# Computed values of band gaps for crystals of space group Pmn2_1

Listed below are 11 crystals of space group Pmn2_1 with their band gaps. The values were calculated in GPAW at the GLLB-SC level. The crystal structures had been relaxed with PBE before these calculations. The mean atomic mass in the table was not a result of the calculations but followed from the formula.

| crystal | band gap (eV) | mean atomic mass (u) |
|---|---|---|
| ZnCdTe2 | 1.35 | 108 |
| ZnCd2TeSeS | 1.12 | 88 |
| FeTeSe | 0.61 | 87 |
| Zn2TeSe | 1.36 | 84 |
| Si2Ge3Sn | 0.55 | 65 |
| CdZnS2 | 2.67 | 60 |
| CaPbH4 | 0.84 | 42 |
| SnSiO4 | 3.87 | 35 |
| YHO2 | 8.51 | 30 |
| MgZnO2 | 4.01 | 30 |
| AlHO2 | 9.16 | 15 |

Crystals with a larger band gap mostly had a lower mean atomic mass. The tendency did not hold for ZnCdTe2 and Si2Ge3Sn. ZnCdTe2 had a band gap of 1.35 eV and a mean atomic mass of 108 u, while Si2Ge3Sn had 0.55 eV and 65 u, so the larger band gap came with the higher mean atomic mass. A further exception was found for Zn2TeSe and CaPbH4: Zn2TeSe had the larger band gap (1.36 eV against 0.84 eV), yet its mean atomic mass was higher than that of CaPbH4 (84 u against 42 u).